# Computed shear modulus and longitudinal speed of sound for a set of crystals that contain oxygen

The table lists the calculated shear modulus and longitudinal speed of sound of 18 crystals that contain oxygen. All values were obtained with PET-OMat-S in UPET 0.3.1.

| crystal | shear modulus (GPa) | longitudinal speed of sound (km/s) |
|---|---|---|
| Sc2FeBiO6 (Cm) | 24 | 4.52 |
| SrEu3O4 (Pm-3m) | 64 | 4.91 |
| Fe2SnPbO6 (R3) | 52 | 5.30 |
| MgCdCuO3 (Cmcm) | 35 | 5.33 |
| NaLiNb2O6 (R3) | 34 | 5.39 |
| AlCd2O4 (spinel) | 31 | 5.43 |
| CdNi2O4 (I4_1/a) | 39 | 5.44 |
| MgZnW2O8 (P2) | 62 | 5.58 |
| MnZnSn2O6 (R3) | 44 | 5.61 |
| VZn2AsO7 (C2/m) | 30 | 5.83 |
| Ba2ScTaO6 (P4/mmm) | 91 | 6.18 |
| Li2ZrMoO6 (R3) | 61 | 6.41 |
| LaEuTi2O6 (P4/mmm) | 85 | 6.65 |
| InFe3O6 (R3) | 69 | 6.86 |
| Ni3SO6 (R3) | 81 | 7.02 |
| Li3TiAl2O6 (C2/m) | 73 | 8.17 |
| TiO2 (P4_2/mnm) | 109 | 9.29 |
| Al2O3 (R-3c) | 149 | 10.54 |

In most cases, a higher shear modulus goes with a higher longitudinal speed of sound. Compared with VZn2AsO7, SrEu3O4 has a higher shear modulus (64 GPa against 30 GPa) but a longitudinal speed of sound that is lower (4.91 km/s against 5.83 km/s). This pair runs against the tendency. Of all entries, Al2O3 has the highest longitudinal speed of sound (10.54 km/s) and Sc2FeBiO6 the lowest longitudinal speed of sound (4.52 km/s).